**Point defects in crystals that contain sulfur and their calculated maximum atomic spin moment and gap between filled and empty levels**

SIESTA calculations at the PBE level were carried out for 10 point defects in crystals that contain sulfur, and the resulting maximum atomic spin moment and gap between filled and empty levels are tabulated below. The crystal structures were relaxed beforehand with PBEsol.

| crystal | crystal structure | defect | max. spin moment of an atom (μB) | gap between filled and empty levels (eV) |
|---|---|---|---|---|
| CaSO4 | Cmcm | 16.7% Y | 0.5 | 0.00 |
| Mg8SeS7 | P3m1 | 4.76% P | 0.6 | 0.00 |
| LiHS | Ama2 | H interstitial, cell of 49 atoms | 0.5 | 0.00 |
| Na2Cd3S4 | P-43m | Pt-doped, cell of 36 atoms | 0.5 | 0.00 |
| Sn2SeS3 | Imm2 | Fe-doped, cell of 24 atoms | 1.8 | 0.00 |
| MgS | P6_3mc | Mg vacancy (site 1 of 4), cell of 47 atoms | 0.4 | 0.07 |
| MgAg2SiS4 | I-4 | Si-on-S antisite, cell of 32 atoms | 0.9 | 0.14 |
| Zn3CdSO3 | Pm | Ag-doped, +1.5% biaxial strain in the (001) plane, cell of 32 atoms | 0.3 | 0.15 |
| GaS | – | As-doped, sheet, cell of 36 atoms | 0.4 | 0.17 |
| SiSnSe2S2 | C2 | 10% Cl | 0.3 | 0.19 |

Where the gap between filled and empty levels is larger, the maximum atomic spin moment is, as a rule, smaller. An exception is formed by the Si-on-S antisite in MgAg2SiS4 and CaSO4 with 16.7% Y: the gap between filled and empty levels of the Si-on-S antisite in MgAg2SiS4 (0.14 eV) is larger than that of CaSO4 with 16.7% Y (0.00 eV), yet its maximum atomic spin moment (0.9 μB) is larger than that of CaSO4 with 16.7% Y (0.5 μB).